Here are lattice parameter b, lattice parameter a and band gap for 12 crystals of space group P1 that contain nitrogen. None of these are measured. They were calculated with PBE in Quantum ESPRESSO.

```
crystal       b (Å)   a (Å)  band gap (eV)
MgSiGeSnN4    5.491  5.4836          1.630
Zr2N2O        5.542  5.4874          1.953
Y2AlGa2InN6   6.003  5.3752          2.119
ZrZn4Si2GeN8  5.508  5.2126          2.356
HfZn4Si2GeN8  5.505  5.2127          2.370
TiSi2GeN4O2   5.459  5.1236          2.608
SiGe3N4O2     5.477  5.1058          3.088
ZrSi2GeN4O2   5.614  5.1684          3.218
MgZn3Si4N8    5.289  5.0637          3.284
Mg3ZnSi4N8    5.303  5.0430          3.612
HfSi2GeN4O2   5.534  5.1870          3.718
Si3GeN4O2     5.333  4.9629          4.091
```

Zr2N2O has the largest lattice parameter a, at 5.4874 Å. Si3GeN4O2 has the smallest, at 4.9629 Å. As a rule, a larger lattice parameter a comes with a smaller band gap. The rule is not strict. HfSi2GeN4O2 and SiGe3N4O2 are one exception. The lattice parameter a of HfSi2GeN4O2 is larger (5.1870 Å against 5.1058 Å). But its band gap is larger (3.718 eV against 3.088 eV). These calculations do not show whether all of these crystals can be made. Some exist only on paper.